Calculated values (PBE, the unnamed code) of the mean nearest-neighbour distance, formation energy and density are tabulated for 9 crystals of space group Pc.

| crystal | mean nearest-neighbour distance (Å) | formation energy (eV/atom) | density (g/cm³) |
|---|---|---|---|
| TaAsP4O10 | 1.6588 | -1.65 | 3.716 |
| TaSbP4O10 | 1.6749 | -1.67 | 3.956 |
| AlGaGeO5 | 1.8096 | -2.11 | 4.224 |
| TaBiP4O10 | 1.6838 | -1.67 | 4.510 |
| Al2In2BiSbP2 | 2.5807 | -0.10 | 5.154 |
| Zn2SiGeN4 | 1.8599 | -0.45 | 5.364 |
| CoAuSe2C2 | 1.9970 | 0.75 | 8.804 |
| Hf5Ti5Nb2 | 2.8305 | 0.07 | 9.299 |
| TaNbN2 | 2.2204 | -1.11 | 11.455 |

Where the formation energy is higher, the mean nearest-neighbour distance is mostly larger too. Against the tendency, the mean nearest-neighbour distance of TaAsP4O10 is smaller than that of AlGaGeO5 (1.6588 Å against 1.8096 Å), although TaAsP4O10 has the higher formation energy (-1.65 eV/atom against -2.11 eV/atom).

Densities from PBE are usually slightly too low, because the calculated volumes are slightly larger than measured.